For 16 point defects in crystals that contain sulfur, the table reports the defect formation energy and maximum shift of a host atom. These are calculated values: CP2K was used with optB88-vdW throughout.

| crystal | crystal structure | defect | defect formation energy (eV) | max. shift of a host atom (Å) |
|---|---|---|---|---|
| TaMoSe2S2 | P-6m2 | Mo vacancy, cell of 23 atoms | 4.712 | 0.02 |
| ZrMoS4 | P-6m2 | S-on-Mo antisite, cell of 24 atoms | 4.606 | 0.15 |
| Zn3HgS4 | Pm | Zn vacancy (site 3 of 3), +2% biaxial strain in the (010) plane, cell of 31 atoms | 3.737 | 0.28 |
| WS2 | P6_3/mmc | S vacancy, cell of 23 atoms | 3.515 | 0.05 |
| Pt3Se4S2 | P3m1 | Pt vacancy (site 3 of 3), cell of 35 atoms | 3.502 | 0.24 |
| VReMo2S8 | Pmm2 | Mo-on-S antisite (next to 2 Mo and 1 Re), cell of 24 atoms | 3.082 | 0.27 |
| TaWTeS3 | P3m1 | W vacancy, cell of 23 atoms | 2.660 | 0.30 |
| Zn2Hg2SeS3 | P3m1 | S vacancy (next to 1 Hg and 3 Zn), cell of 31 atoms | 2.008 | 1.73 |
| BiSCl | Pnma | Bi interstitial, cell of 25 atoms | 2.006 | 1.60 |
| SnS2 | P6_3mc | S vacancy (site 2 of 2), cell of 23 atoms | 1.393 | 1.23 |
| PtSnSe2S2 | P3m1 | Pt-on-Se antisite (next to 3 Pt), cell of 24 atoms | 1.101 | 0.41 |
| Pb3Se2S | Immm | S interstitial, cell of 31 atoms | 0.840 | 1.01 |
| TaWSe3S | P3m1 | Se-on-S antisite, cell of 24 atoms | 0.595 | 0.04 |
| Zn2SeS | R3m | Se-on-S antisite (site 2 of 2), cell of 32 atoms | 0.541 | 0.08 |
| Sb4Te2Se3S | Cm | Te-on-Se antisite (site 1 of 3), cell of 30 atoms | 0.281 | 0.08 |
| TaReMo2S8 | Pmm2 | Ta-on-Mo antisite (site 2 of 2), cell of 24 atoms | -0.747 | 0.02 |

The defect formation energy ranges from -0.747 eV for the Ta-on-Mo antisite in TaReMo2S8 to 4.712 eV for the Mo vacancy in TaMoSe2S2. There is no clear connection between the maximum shift of a host atom and the defect formation energy among these crystals. The defects are neutral, and their energies are for atoms exchanged with the pure elements.